**Point defects in crystals that contain hydrogen: distance to the site's neighbours and change in volume per atom**

The following table collects distance to the site's neighbours and change in volume per atom for 12 point defects in crystals that contain hydrogen. These are calculated values, obtained with PBE using GPAW.

| crystal | crystal structure | defect | mean distance to neighbours (Å) | change in volume (%) |
|---|---|---|---|---|
| AlH3 | R-3c | Si-doped, −1.6% biaxial strain in the (0001) plane, cell of 64 atoms | 1.6192 | 1.71 |
| LiH | rock salt | 12.5% Ni | 1.7747 | −5.22 |
| InH2F | P4/mmm | Hg-doped, cell of 32 atoms | 1.8082 | 0.06 |
| KNbH3 | R-3m | Ti-doped, −1% biaxial strain in the (111) plane, cell of 35 atoms | 1.9768 | −0.11 |
| Zr2HCl | P-4m2 | Hf-doped, cell of 32 atoms | 1.9832 | −0.09 |
| BaGa2H2 | P-3m1 | F-doped, cell of 30 atoms | 2.1313 | 1.94 |
| MoH | P4_2/mmc | 6.25% F | 2.1776 | 3.13 |
| RbLi2H3 | P-3m1 | 25% Mg | 2.2146 | 4.06 |
| CaH2 | Pnma | Y-doped, cell of 24 atoms | 2.2845 | −0.65 |
| BaGaGeH | Cm | 25% La, +4.5% biaxial strain in the (11-20) plane | 2.3863 | −1.31 |
| SrCaH4 | Pmn2_1 | 6.25% O | 2.3868 | −1.36 |
| Ca2ZnGe3H2 | Pm | Sr-doped, cell of 32 atoms | 2.5385 | 1.30 |

Of all the crystals listed, Sr-doped Ca2ZnGe3H2 has the largest distance to the site's neighbours, at 2.5385 Å. The smallest distance to the site's neighbours belongs to Si-doped AlH3, at 1.6192 Å. The distance to the site's neighbours and the change in volume per atom seem to vary independently of each other in this table.